**Band gap and effective electron mass across crystals of three elements**

The rows hold 6 crystals of three elements. Their band gap and effective electron mass are calculated values, obtained with PBE+D3(BJ) in CP2K 2026.2. The structures were relaxed beforehand with LDA. Unlike the other values, mean atomic mass is taken directly from the formula.

| crystal | structure | band gap (eV) | electron mass (mₑ) | mean atomic mass (u) |
|---|---|---|---|---|
| LaAlO3 | R-3c | 3.938 | 0.58 | 42.78 |
| SiCO4 | Cmmm | 2.249 | 0.48 | 17.35 |
| Ge2SiN4 | P2_1/m | 3.159 | 0.36 | 32.77 |
| Ge2SiN4 | Pm | 3.180 | 0.35 | 32.77 |
| Al5GaN6 | P31m | 4.031 | 0.30 | 24.06 |
| Mg2PbO4 | spinel | 1.025 | 0.17 | 45.69 |

Here the mean atomic mass of a crystal does not help to predict its effective electron mass.